Calculated electron affinity, ionisation energy and minimum direct gap for films with (10-10) faces

The table lists the electron affinity, ionisation energy and minimum direct gap of 10 films with (10-10) faces, calculated with PBEsol in GPAW 26.7.0. Structural relaxation was done separately, with PBE.

```json
[
  {"crystal": "SiGe(10-10)", "crystal structure": "wurtzite", "film": "6.8 Å, H-capped", "electron affinity (eV)": 3.358, "ionisation energy (eV)": 4.45, "minimum direct gap (eV)": 1.127},
  {"crystal": "CuCl(10-10)", "crystal structure": "wurtzite", "film": "16.6 Å", "electron affinity (eV)": 3.936, "ionisation energy (eV)": 4.51, "minimum direct gap (eV)": 0.574},
  {"crystal": "SiC(10-10)", "crystal structure": "P6_3mc", "film": "10.7 Å, H-capped", "electron affinity (eV)": 2.515, "ionisation energy (eV)": 4.96, "minimum direct gap (eV)": 2.448},
  {"crystal": "GaAs(10-10)", "crystal structure": "wurtzite", "film": "7.0 Å", "electron affinity (eV)": 3.965, "ionisation energy (eV)": 5.04, "minimum direct gap (eV)": 1.126},
  {"crystal": "InN(10-10)", "crystal structure": "wurtzite", "film": "15.5 Å", "electron affinity (eV)": 5.061, "ionisation energy (eV)": 5.27, "minimum direct gap (eV)": 0.210},
  {"crystal": "CdTe(10-10)", "crystal structure": "wurtzite", "film": "12.1 Å", "electron affinity (eV)": 4.173, "ionisation energy (eV)": 5.37, "minimum direct gap (eV)": 1.199},
  {"crystal": "Sc2GaN3(10-10)", "crystal structure": "P-3m1", "film": "5.5 Å", "electron affinity (eV)": 3.415, "ionisation energy (eV)": 5.42, "minimum direct gap (eV)": 2.152},
  {"crystal": "AlN(10-10)", "crystal structure": "wurtzite", "film": "5.4 Å", "electron affinity (eV)": 3.190, "ionisation energy (eV)": 5.73, "minimum direct gap (eV)": 2.645},
  {"crystal": "ZnSe(10-10)", "crystal structure": "wurtzite", "film": "14.0 Å", "electron affinity (eV)": 4.262, "ionisation energy (eV)": 5.76, "minimum direct gap (eV)": 1.498},
  {"crystal": "ZnO(10-10)", "crystal structure": "wurtzite", "film": "11.4 Å", "electron affinity (eV)": 5.052, "ionisation energy (eV)": 5.90, "minimum direct gap (eV)": 0.852}
]
```

Broadly, a larger electron affinity goes with a smaller minimum direct gap in this set. ZnSe(10-10) runs against this trend: its electron affinity is larger than that of CuCl(10-10) (4.262 eV against 3.936 eV), yet its minimum direct gap, at 1.498 eV, is larger than the 0.574 eV of CuCl(10-10).

For SiGe(10-10) and Sc2GaN3(10-10), the electron affinity barely differs (3.358 eV, 3.415 eV), while the minimum direct gap does (1.127 eV, 2.152 eV). Of all entries, AlN(10-10) has the largest minimum direct gap, at 2.645 eV, and InN(10-10) the smallest, at 0.210 eV.